### Calculated density of states near the Fermi level, volume per atom and density of crystals that contain nickel

The table lists the density of states near the Fermi level, volume per atom and density of 9 crystals that contain nickel, calculated with HISS in the unnamed plane-wave code. Mean atomic masses are taken from the chemical formula rather than from the calculations.

```
crystal             DOS within 0.2 eV of the Fermi level (states/eV per atom)  volume per atom (Å³)  density (g/cm³)  mean atomic mass (u)
Nb2NiSi2 (Immm)                                                         0.163                 13.86            7.207                  60.1
Sr2NiCuP2 (P-6m2)                                                       0.176                 20.18            4.930                  59.9
Sr2NiCuSb2 (P-6m2)                                                      0.199                 25.72            5.822                  90.2
NiCuAu2Sn4 (C2/m)                                                       0.257                 19.83           10.373                 123.9
NiCuPd2Sn4 (C2/m)                                                       0.276                 18.72            8.978                 101.2
TaAlNi2 (Heusler)                                                       0.325                 12.92           10.452                  81.3
Co2NiCuSn4 (C2/m)                                                       0.351                 16.80            8.831                  89.4
NiMo3 (Pm-3n)                                                           0.710                 13.98           10.292                  86.6
Ni2Ir7 (P-31m)                                                          0.711                 13.19           20.467                 162.5
```

- The largest volume per atom here belongs to Sr2NiCuSb2 (25.72 Å³), and the smallest to TaAlNi2 (12.92 Å³).
- There is a broad tendency for the volume per atom to fall as the density rises, with some exceptions.
- NiCuAu2Sn4 and Nb2NiSi2 run against this trend. The density of NiCuAu2Sn4 is higher (10.373 g/cm³ versus 7.207 g/cm³), while its volume per atom is larger (19.83 Å³ versus 13.86 Å³).
- Density is mean atomic mass over volume per atom. For NiCuAu2Sn4 the mass is 123.9 u and for Nb2NiSi2 it is 60.1 u, and this difference outweighs the larger volume per atom of NiCuAu2Sn4, which is why NiCuAu2Sn4 is the denser of the pair.
- With nearly identical density (10.373 g/cm³ for NiCuAu2Sn4, 10.292 g/cm³ for NiMo3), the two crystals still show a clear difference in volume per atom: 19.83 Å³ and 13.98 Å³ respectively.